The formation energy, density and volume per atom shown below were computed for 18 crystals of space group Pm using PBE+D3(BJ) in GPAW.

| crystal | formation energy (eV/atom) | density (g/cm³) | volume per atom (Å³) |
|---|---|---|---|
| ZrTiS6 | -1.2631 | 3.6 | 18.991 |
| Ga4In4Se5S3 | -0.5591 | 4.9 | 25.817 |
| BiSb3S4Br4 | -0.6617 | 5.4 | 26.223 |
| TaGaSe2S2 | -0.7062 | 6.0 | 21.924 |
| TaSnSe2S2 | -0.6772 | 6.3 | 23.046 |
| NbVW2SeS7 | -0.9609 | 6.4 | 17.735 |
| BiSb3Te2Se4 | -0.2219 | 6.7 | 28.357 |
| Nb2Mo2Te3Se2S3 | -0.7531 | 6.7 | 20.872 |
| TaSn3Te3Se5 | -0.1957 | 6.7 | 27.013 |
| BiSb3Te6 | -0.1448 | 7.0 | 31.820 |
| Mo4Te7S | -0.3047 | 7.8 | 23.255 |
| TaNbW2Se6S2 | -0.7806 | 8.2 | 19.905 |
| Nb2W2Te3Se5 | -0.5196 | 8.3 | 22.062 |
| Re4Se3S5 | -0.3800 | 8.8 | 18.058 |
| HfWMo2Te8 | -0.2902 | 8.8 | 24.679 |
| WMoTe4 | -0.1773 | 9.0 | 24.270 |
| ReWTe4 | -0.0396 | 9.9 | 24.506 |
| TaRe2WTe8 | -0.1290 | 9.9 | 24.466 |

Among these crystals, BiSb3Te6 has the largest volume per atom, at 31.820 Å³, while NbVW2SeS7 has the smallest, at 17.735 Å³. A higher formation energy generally goes along with a larger volume per atom in this set. Not every pair follows this pattern. Although WMoTe4 has a higher formation energy than BiSb3S4Br4, -0.1773 eV/atom versus -0.6617 eV/atom, its volume per atom of 24.270 Å³ is smaller than that of BiSb3S4Br4, which is 26.223 Å³. If we separate the 3 crystals that contain antimony from the rest, their mean volume per atom is 28.800 Å³, against 22.440 Å³ for the others.